Using SevenNet with SevenNet-l3i5, I calculated the surface energy and mean nearest-neighbour distance of 20 films that contain barium, and these are the values.

| crystal | crystal structure | film | surface energy (J/m²) | mean nearest-neighbour distance (Å) |
|---|---|---|---|---|
| K2Ba3Sr3(11-20) | R3m | 7.1 Å | 0.027 | 4.21 |
| BaSe(001) | rock salt | 13.1 Å | 0.260 | 3.27 |
| Ba2AlAs(010) | Amm2 | 7.6 Å | 0.384 | 3.06 |
| BaCd2BiSb(11-20) | P3m1 | 4.9 Å | 0.282 | 3.02 |
| BaCa2As2(100) | Cmc2_1 | 6.9 Å | 0.593 | 2.93 |
| BaAgP(11-20) | P6_3/mmc | 8.9 Å | 0.591 | 2.75 |
| Ba2Si3Ge(010) | Imm2 | 7.1 Å | 0.486 | 2.71 |
| BaGaCu2(11-20) | R-3m | 8.7 Å | 0.647 | 2.67 |
| BaPtSi3(100) | I4mm | 4.4 Å | 0.554 | 2.62 |
| BaO(110) | rock salt | 11.9 Å | 0.656 | 2.56 |
| BaSrNF(11-20) | R3m | 5.8 Å | 0.704 | 2.47 |
| BaNi2AsP(100) | I4mm | 7.9 Å | 0.658 | 2.41 |
| Ba2HfO4(001) | I4/mmm | 13.5 Å | 0.467 | 2.29 |
| BaCeO2F2(11-20) | R3m | 4.1 Å | 0.384 | 2.26 |
| Ba2SnPbO6(100) | I4/m | 11.8 Å | 0.834 | 2.20 |
| Ba2LaNbO6(010) | C2/m | 6.1 Å | 0.771 | 2.14 |
| Ba2YTaO6(110) | Fm-3m | 6.0 Å | 1.160 | 2.13 |
| Ba2CaMoO6(110) | Fm-3m | 5.9 Å | 0.769 | 2.13 |
| Ba2CaB2O6(100) | C2/m | 12.6 Å | 0.740 | 1.73 |
| BaMgC2O6(11-20) | R-3m | 7.5 Å | 0.739 | 1.51 |

At the top of the range in mean nearest-neighbour distance is K2Ba3Sr3(11-20) with 4.21 Å, at the bottom BaMgC2O6(11-20) with 1.51 Å. Crystals with a higher surface energy mostly have a smaller mean nearest-neighbour distance. Compared with BaCeO2F2(11-20), BaGaCu2(11-20) has a higher surface energy (0.647 J/m² against 0.384 J/m²) and still a mean nearest-neighbour distance that is larger (2.67 Å against 2.26 Å).